### Computed data for crystals that contain titanium: net spin moments per atom

The table lists the calculated net spin moments per atom of 7 crystals that contain titanium, obtained with LDA in FLEUR. All crystal structures were relaxed beforehand with rev-vdW-DF2. The mean atomic mass follows from the formula and is not a calculated result.

| crystal | structure | mean atomic mass (u) | net moment per atom (μB) |
|---|---|---|---|
| TiReS4 | P-3m1 | 60.39 | 0.00 |
| ZrTiCl6 | P-31m | 43.97 | 0.07 |
| Ti2I3Cl3 | Amm2 | 72.85 | 0.03 |
| TiPtMoSe6 | R3 | 90.30 | 0.00 |
| TiReTe4 | P-6m2 | 124.08 | 0.00 |
| TiMoTe2S2 | P-6m2 | 77.19 | 0.01 |
| Ti2VSe4S2 | P3m1 | 58.52 | 0.08 |

Where the net spin moment per atom is larger, the mean atomic mass is mostly lower. TiMoTe2S2 runs against this tendency: its net spin moment per atom is larger than that of TiReS4 (0.01 μB vs. 0.00 μB), but its mean atomic mass is higher (77.19 u vs. 60.39 u).